Computed values for crystals that contain sulfur: effective hole mass, effective electron mass and band gap

This table lists the effective hole mass, effective electron mass and band gap of 6 crystals that contain sulfur. All values were calculated with rev-vdW-DF2 in VASP. Keep in mind where the structures come from. They were relaxed earlier with PBE+D3(BJ).

| crystal | structure | hole mass (mₑ) | electron mass (mₑ) | band gap (eV) |
|---|---|---|---|---|
| Sb2S3 | P-3m1 | 0.6 | 0.2 | 0.3 |
| ZrSeS | P3m1 | 0.3 | 0.5 | 0.4 |
| W2Mo2SeS7 | Pm | 0.7 | 0.6 | 0.7 |
| Nb2SeS3Br4 | Cm | 1.8 | 1.3 | 1.1 |
| Bi2SI2O | P-4m2 | 0.9 | 0.2 | 1.2 |
| Bi2SCl2O | P-4m2 | 0.7 | 0.3 | 1.2 |

There is a trend here. As the effective hole mass goes up, the band gap tends to go up too. Expect some exceptions. Here is a case that breaks the rule. Nb2SeS3Br4 has an effective hole mass of 1.8 mₑ, Bi2SCl2O one of 0.7 mₑ. So the effective hole mass is larger for Nb2SeS3Br4. Its band gap is 1.1 eV, though, and that is smaller than 1.2 eV for Bi2SCl2O.